This data set lists the formation energy and volume per atom of 10 crystals of three elements, all calculated with PBE+D3(BJ) in VASP.

```
crystal	formation energy (eV/atom)	volume per atom (Å³)
Mo2SeS3 (P2/m)	-0.92	17.885
AuHg3O2 (Pmma)	-0.07	18.830
Bi2SbS3 (P3m1)	-0.35	26.005
ReW2S6 (Cm)	-0.75	17.136
Ti2TeSe3 (P-3m1)	-1.01	21.539
Zn2BiBr (R3m)	-0.10	30.433
Zn2Au2O5 (P-3m1)	-0.26	11.724
MgSnTe2 (P-6m2)	-0.29	38.468
ScAgBr4 (R-3m)	-1.14	25.550
GaCuO2 (Cmmm)	-1.10	12.681
```

The formation energies do not follow the volumes per atom in any clear way across this set. The formation energy is highest for AuHg3O2, with -0.07 eV/atom, and lowest for ScAgBr4, with -1.14 eV/atom. A close match in volume per atom does not imply a close match in formation energy, as the comparison of Bi2SbS3 and ScAgBr4 shows: their volumes per atom are 26.005 Å³ and 25.550 Å³, their formation energies -0.35 eV/atom and -1.14 eV/atom.